Here we give calculated effective electron mass and band gap for 8 crystals of three elements. All values come from rev-vdW-DF2 runs in CP2K. The structures had been relaxed beforehand with PBEsol.

| crystal | structure | electron mass (mₑ) | band gap (eV) |
|---|---|---|---|
| ZrSn2N4 | R3m | 0.18 | 1.130 |
| GaInO3 | P6_3/mmc | 0.19 | 1.490 |
| Nb3Al3N8 | Pm | 1.08 | 1.645 |
| ZrSi2N4 | R3m | 0.83 | 2.155 |
| HfTiO4 | C2/m | 0.83 | 2.759 |
| ZnSn2F6 | Immm | 0.56 | 2.963 |
| Si2GeN4 | P2_1/m | 0.42 | 3.661 |
| Li4I3Cl | Pm-3m | 0.38 | 4.233 |

In this set, the effective electron mass is largest for Nb3Al3N8 (1.08 mₑ) and smallest for ZrSn2N4 (0.18 mₑ). Within this set, band gap and effective electron mass appear unrelated.